The table lists the Debye temperature and maximum zone-centre phonon frequency without LO shift of 7 crystals of three elements, all calculated with r2SCAN+D3(BJ) in VASP.

```
crystal          elastic Debye temperature (K)  max. phonon at Γ, no LO shift (cm⁻¹)
GaInSb2 (P3m1)                             225                                   212
In3Sb2P (Imm2)                             229                                   309
In3As2P (Imm2)                             265                                   316
Al2SbAs (P-4m2)                            344                                   371
Al4As3P (P-43m)                            437                                   408
Al4PN3 (P-43m)                             805                                   592
InBN2 (P-4m2)                              655                                   900
```

Crystals with a higher maximum zone-centre phonon frequency without LO shift mostly have a higher Debye temperature as well. An exception is InBN2 against Al4PN3: InBN2 has the higher maximum zone-centre phonon frequency without LO shift of the two (900 cm⁻¹ against 592 cm⁻¹), yet its Debye temperature of 655 K is lower than that of Al4PN3 (805 K).